This table covers 13 point defects in crystals that contain tin. The defect formation energy and gap between filled and empty levels shown for each were computed with PBE+D3(BJ), and the runs were done in GPAW 26.7.0.

```
crystal    crystal structure                                             defect  defect formation energy (eV)  gap between filled and empty levels (eV)
ZrSnS4                  P3m1                       Zr vacancy, cell of 23 atoms                           6.8                                      1.11
PtSn2S6                P-3m1                       Pt vacancy, cell of 35 atoms                           3.7                                      0.30
Sn4Se7S                   Pm   S-on-Sn antisite (site 3 of 4), cell of 24 atoms                           2.2                                      0.53
PtSnSe2S2               P3m1                Se-on-Sn antisite, cell of 24 atoms                           2.1                                      0.15
Sn2SeS3                 P3m1          S vacancy (site 1 of 3), cell of 23 atoms                           1.9                                      0.43
Sn3SeS5                 P3m1          S vacancy (site 5 of 5), cell of 35 atoms                           1.9                                      0.51
ZrSnSe4                P-3m1         Se vacancy (site 1 of 4), cell of 35 atoms                           1.3                                      0.23
ZrSnSeS3                P3m1                Sn-on-Se antisite, cell of 24 atoms                           1.2                                      0.00
SnSeS                   P3m1                   H interstitial, cell of 37 atoms                           0.6                                      0.00
HfSnSe2S2               P3m1  Se-on-S antisite (next to 3 Sn), cell of 24 atoms                           0.3                                      0.63
TiSnSe2S2               P3m1  S-on-Se antisite (next to 3 Ti), cell of 24 atoms                          -0.3                                      0.08
SnS2               CdI2 type                   F interstitial, cell of 28 atoms                          -0.8                                      0.00
HfSn2Se6                C2/m                Hf-on-Sn antisite, cell of 27 atoms                          -2.7                                      0.00
```

There is a tendency for the gap between filled and empty levels and the defect formation energy to rise together, so a larger gap between filled and empty levels usually comes with a higher defect formation energy. The trend does not hold for the Se-on-S antisite in HfSnSe2S2 and the Se-on-Sn antisite in PtSnSe2S2. With 0.63 eV against 0.15 eV, the Se-on-S antisite in HfSnSe2S2 has the larger gap between filled and empty levels, and still its defect formation energy, at 0.3 eV, is lower than that of the Se-on-Sn antisite in PtSnSe2S2, at 2.1 eV.